Calculations with GPAW at the PBE level furnish the densities of states near the Fermi level of the 12 crystals that contain carbon collected in the following table. Structural relaxation had been carried out in advance with PBEsol. The mean atomic mass is not a result of the calculations but follows directly from the chemical formula.

```
crystal              mean atomic mass (u)  DOS within 0.2 eV of the Fermi level (states/eV per atom)
Hf5VC4 (P-3m1)                       99.1                                                      0.311
In2Fe2SeC (P4mm)                     72.1                                                      0.518
VC (WC type)                         31.5                                                      0.912
Zr5VC4 (P-3m1)                       55.5                                                      0.317
TiNbC2 (I4_1/amd)                    41.2                                                      0.287
Si4GeC (Imm2)                        32.8                                                      0.068
TaC (rock salt)                      96.5                                                      0.312
TaSi4C5 (P3m1)                       35.3                                                      0.267
V4C3N (Pm-3m)                        31.7                                                      0.585
Cd2C (antifluorite)                  78.9                                                      0.118
Zn4CI4 (I4/mmm)                      86.8                                                      0.288
LaYB4C4 (P4/m)                       31.9                                                      0.191
```

Knowing the density of states near the Fermi level of a crystal in this set would tell one little about its mean atomic mass.